**How films with (11-20) faces compare in mean nearest-neighbour distance and band gap**

For 10 films with (11-20) faces, we calculate the mean nearest-neighbour distance and band gap with PBEsol, running the calculations in VASP, and collect the results in the table below.

| crystal | crystal structure | film | mean nearest-neighbour distance (Å) | band gap (eV) |
|---|---|---|---|---|
| AlB3N4(11-20) | P3m1 | 4.0 Å | 1.52 | 1.665 |
| AlIn2Sb2As(11-20) | P3m1 | 4.4 Å | 2.62 | 1.335 |
| LiInTe2(11-20) | P3m1 | 6.8 Å | 2.70 | 1.252 |
| Na4HgP2(11-20) | R-3m | 12.4 Å | 2.64 | 0.630 |
| Ga2CuAgO4(11-20) | P-6m2 | 7.5 Å | 1.90 | 0.428 |
| Ag3Au5Pt2(11-20) | – | 7 Å, Pt at the surface | 2.68 | 0.000 |
| Lu(11-20) | hcp | 8.6 Å | 3.27 | 0.000 |
| Ga2CO(11-20) | P3m1 | 5.0 Å | 1.92 | 0.000 |
| NiSe(11-20) | – | 10 Å, Se at the surface | 2.32 | 0.000 |
| CoPdO2(11-20) | R-3m | 4.2 Å | 1.86 | 0.000 |

- The mean nearest-neighbour distance ranges from 1.52 Å for AlB3N4(11-20) up to 3.27 Å for Lu(11-20).
- We find no obvious pattern linking the mean nearest-neighbour distance to the band gap across the table.
- With a mean nearest-neighbour distance of 2.70 Å against 2.68 Å, LiInTe2(11-20) and Ag3Au5Pt2(11-20) look alike, yet their band gaps differ clearly: 1.252 eV for LiInTe2(11-20), 0.000 eV for Ag3Au5Pt2(11-20).